# Computed mean nearest-neighbour distance, density and Debye temperature of crystals that contain copper

This table covers 7 crystals that contain copper. Its columns show the mean nearest-neighbour distance, density and Debye temperature. Each value is the result of a calculation with HSE06, done in VASP.

<table>
<tr><th>crystal</th><th>structure</th><th>mean nearest-neighbour distance (Å)</th><th>density (g/cm³)</th><th>elastic Debye temperature (K)</th></tr>
<tr><td>CuScO2</td><td>R-3m</td><td>1.91</td><td>4.5</td><td>469</td></tr>
<tr><td>AlCuSe2</td><td>I-42d</td><td>2.41</td><td>4.7</td><td>301</td></tr>
<tr><td>GaCuSe2</td><td>I-42d</td><td>2.43</td><td>5.5</td><td>282</td></tr>
<tr><td>Ga2CuAgSe4</td><td>I-4</td><td>2.45</td><td>5.5</td><td>246</td></tr>
<tr><td>AlCuTe2</td><td>I-42d</td><td>2.61</td><td>5.2</td><td>245</td></tr>
<tr><td>Al2CuAuSe4</td><td>I-4</td><td>2.43</td><td>5.7</td><td>244</td></tr>
<tr><td>Al2CuAgTe4</td><td>I-4</td><td>2.65</td><td>5.2</td><td>219</td></tr>
</table>

At the top for Debye temperature stands CuScO2, with 469 K. At the bottom stands Al2CuAgTe4, with 219 K. As a rule, the mean nearest-neighbour distance goes down as the Debye temperature goes up. It is a tendency, not a law. Not every crystal fits. Ga2CuAgSe4 has a higher Debye temperature than Al2CuAuSe4, 246 K against 244 K. Yet its mean nearest-neighbour distance is larger, 2.45 Å against 2.43 Å.